The values of maximum atomic spin moments shown here for 16 crystals of space group P2/m that contain oxygen were obtained from calculations with r2SCAN, run in VASP 6.6.1. All crystals were first relaxed with PBE+U, and the calculations were then performed on the relaxed structures. The mean atomic mass in the table comes from the formula of each crystal rather than from the calculations.

```
crystal      max. spin moment of an atom (μB)  mean atomic mass (u)
Na4MnFe3O8                                4.1                    28
CrFe5O8                                   3.9                    33
Na4Cr3CoO8                                2.9                    27
Na5Ni9O16                                 1.6                    30
Fe4PtO5                                   3.7                    50
MnCu3RhO5                                 3.8                    43
Na3TiFe3O8                                4.1                    27
Mn4PdO5                                   4.4                    41
Sr2Fe3O5                                  3.6                    42
Li3Ni3SiO8                                0.9                    24
Na4Cr3NiO8                                2.9                    27
Ba4CrPb3O12                               2.1                    71
Sr4CaMn5O15                               2.8                    36
Mn4PtO5                                   4.4                    49
Co11CuO16                                 2.6                    35
CoPtIr2O6                                 2.6                    73
```

The 3 crystals that contain nickel have a mean maximum atomic spin moment of 1.8 μB, compared with 3.5 μB for the others. Knowing the mean atomic mass of a crystal in this set says little about its maximum atomic spin moment.